Crystals of space group P4/mmm that contain carbon: Young's modulus, lattice parameter c and c-axis product of resistivity and mean free path from calculation

Using VASP at the PBE level, the Young's modulus, lattice parameter c and c-axis product of resistivity and mean free path were worked out for 11 crystals of space group P4/mmm that contain carbon, as the table shows.

| crystal | Young's modulus (GPa) | c (Å) | c-axis product of resistivity and mean free path (×10⁻¹⁶ Ω m²) |
|---|---|---|---|
| ZrTiC2 | 399.36 | 4.53 | 25.4 |
| HfTiC2 | 426.11 | 4.50 | 24.3 |
| Zr2CN | 420.65 | 4.65 | 10.8 |
| ZrHfCN | 438.04 | 4.62 | 10.7 |
| Ti2CN | 479.84 | 4.29 | 9.1 |
| HfTaC2 | 506.03 | 4.54 | 9.1 |
| TiVC2 | 485.65 | 4.23 | 8.2 |
| ZrVC2 | 414.36 | 4.42 | 7.8 |
| TiTaCN | 478.35 | 4.38 | 7.0 |
| Nb2CN | 445.83 | 4.46 | 5.7 |
| TiCrCN | 419.02 | 4.16 | 5.7 |

ZrTiC2 and HfTaC2 had nearly the same lattice parameter c, 4.53 Å and 4.54 Å, but clearly different c-axis products of resistivity and mean free path: 25.4 ×10⁻¹⁶ Ω m² and 9.1 ×10⁻¹⁶ Ω m². Crystals with a larger lattice parameter c mostly had a larger c-axis product of resistivity and mean free path as well. The tendency did not hold for Nb2CN and TiVC2. Although Nb2CN had the larger lattice parameter c, 4.46 Å against 4.23 Å, its c-axis product of resistivity and mean free path was smaller (5.7 ×10⁻¹⁶ Ω m² against 8.2 ×10⁻¹⁶ Ω m²). Averaged over the 6 crystals that contain nitrogen, the c-axis product of resistivity and mean free path came to 8.2 ×10⁻¹⁶ Ω m². For the others it was 15.0 ×10⁻¹⁶ Ω m².